### Table of point defects in crystals that contain iridium with computed density of states near the Fermi level and distance to the site's neighbours

The table below lists density of states near the Fermi level and distance to the site's neighbours for 9 point defects in crystals that contain iridium, all calculated with PBEsol in VASP.

| crystal | crystal structure | defect | DOS within 0.4 eV of the Fermi level (states/eV per atom) | mean distance to neighbours (Å) |
|---|---|---|---|---|
| PdIr5 | P-3m1 | 25% Pt | 1.02 | 2.7284 |
| Ir5Ru3 | Amm2 | 16.7% Cu | 0.95 | 2.6910 |
| TaCo2Ir | P4/mmm | 12.5% Ti | 0.90 | 2.5998 |
| Ir3Ru7 | P3m1 | 14.3% Mn | 0.89 | 2.5991 |
| PaIr3 | P4/mmm | Ag-doped, +2.4% biaxial strain in the (001) plane, cell of 32 atoms | 0.56 | 2.9052 |
| Hf2PtIrSi2 | Pmc2_1 | Ag-doped, cell of 24 atoms | 0.43 | 2.5281 |
| LaIr3B2 | P6/mmm | 16.7% Ba | 0.37 | 3.1952 |
| Ni3IrSi2Ge2 | Pm | 25% As | 0.34 | 2.4612 |
| PdPt2IrSi4 | Pm | 12.5% Ge | 0.24 | 2.6153 |

For these crystals, the distance to the site's neighbours does not follow the density of states near the Fermi level in any consistent way.